**Values of density, volume per atom and formation energy in crystals of space group P6_3/mmc**

This entry gives the calculated density, volume per atom and formation energy for 8 crystals of space group P6_3/mmc, obtained with AM05 in SIESTA.

| crystal | density (g/cm³) | volume per atom (Å³) | formation energy (eV/atom) |
|---|---|---|---|
| InNi2 | 9.568 | 13.434 | 0.022 |
| Sc2Pb | 7.147 | 23.011 | -0.398 |
| TaPbS2 | 8.787 | 21.367 | -0.924 |
| PbSbS2 | 5.917 | 27.578 | -0.062 |
| ZrRu2 | 10.120 | 16.045 | -0.357 |
| Ba3LiN | 3.817 | 37.668 | -0.415 |
| Ba3BiN | 6.270 | 33.632 | -1.017 |
| VMoN2 | 8.009 | 9.066 | -1.161 |

- The table places ZrRu2 at the top in density with 10.120 g/cm³ and Ba3LiN at the bottom with 3.817 g/cm³.
- The density and the volume per atom mostly run in opposite directions: a higher density usually comes with a smaller volume per atom.
- Compared with VMoN2, ZrRu2 has a higher density (10.120 g/cm³ against 8.009 g/cm³) and still a volume per atom that is larger (16.045 Å³ against 9.066 Å³).
- Heavier atoms make ZrRu2 denser than VMoN2: the mean atomic mass is 98 u for ZrRu2 and 44 u for VMoN2, which more than offsets the larger volume per atom of ZrRu2.
- A mean density of 6.032 g/cm³ holds for the 3 crystals that contain nitrogen, against 8.308 g/cm³ for the rest.